**Films with (100) faces, with calculated mean nearest-neighbour distance and surface energy**

Each row holds one of 8 films with (100) faces. The columns give the mean nearest-neighbour distance and surface energy, calculated with PET-OMat-S in UPET.

| crystal | crystal structure | film | mean nearest-neighbour distance (Å) | surface energy (J/m²) |
|---|---|---|---|---|
| SnSb(100) | I-4m2 | 12.1 Å | 3.0518 | 0.215 |
| FeNi(100) | Pmmn | 7.5 Å | 2.4144 | 2.387 |
| CsAuBr3(100) | I4/mmm | 7.9 Å | 2.7461 | 0.057 |
| ThPd2Si2(100) | I4/mmm | 8.4 Å | 2.5484 | 1.470 |
| Sc3RuC4(100) | Immm | 4.9 Å | 1.8486 | 1.611 |
| Cd2TeSe(100) | P4/nmm | 8.3 Å | 2.6685 | -0.035 |
| TiAl4Cu(100) | P4/nmm | 8.0 Å | 2.5244 | 0.618 |
| HfSiSe(100) | P4/nmm | 3.6 Å | 2.5469 | 0.994 |

The surface energy mostly falls as the mean nearest-neighbour distance rises. Crystals with a larger mean nearest-neighbour distance usually show a lower surface energy. Against the trend, the surface energy of SnSb(100) is higher than that of Cd2TeSe(100), at 0.215 J/m² against -0.035 J/m². This holds although the mean nearest-neighbour distance of SnSb(100) is larger, at 3.0518 Å against 2.6685 Å. The comparison of ThPd2Si2(100) with TiAl4Cu(100) gives another counterexample. For mean nearest-neighbour distance, the values are 2.5484 Å for ThPd2Si2(100) and 2.5244 Å for TiAl4Cu(100), so the mean nearest-neighbour distance of ThPd2Si2(100) is larger. For surface energy, the values are 1.470 J/m² for ThPd2Si2(100) and 0.618 J/m² for TiAl4Cu(100), so the surface energy of ThPd2Si2(100) is higher. The largest value of the surface energy is 2.387 J/m², for FeNi(100). The smallest is -0.035 J/m², for Cd2TeSe(100).